Density of states near the Fermi level and change in volume per atom across point defects in crystals that contain nitrogen

The table below lists density of states near the Fermi level and change in volume per atom for 8 point defects in crystals that contain nitrogen. These are calculated values, obtained with PBE using Quantum ESPRESSO.

| crystal | crystal structure | defect | DOS within 0.4 eV of the Fermi level (states/eV per atom) | change in volume (%) |
|---|---|---|---|---|
| HfN | rock salt | S-doped, cell of 32 atoms | 0.3 | 3.1 |
| Al2PN | R-3m | 14.3% C | 0.2 | -0.2 |
| TiN | rock salt | 3.7% O | 0.4 | 0.2 |
| Ti2NbCN2 | P3m1 | B-doped, cell of 24 atoms | 0.4 | 0.8 |
| Al3PN2 | P3m1 | O-doped, cell of 24 atoms | 0.1 | 1.2 |
| TiNb3N4 | P-6m2 | 25% C | 0.5 | 1.5 |
| Zr2HfTiN4 | Cmmm | 6.25% C | 0.4 | 0.4 |
| TaN | P6_3/mmc | W-doped, cell of 32 atoms | 0.3 | -0.5 |

Comparing the change in volume per atom with the density of states near the Fermi level across the table, no obvious trend shows up. The largest change in volume per atom in the table belongs to S-doped HfN (3.1 %), and the smallest to W-doped TaN (-0.5 %).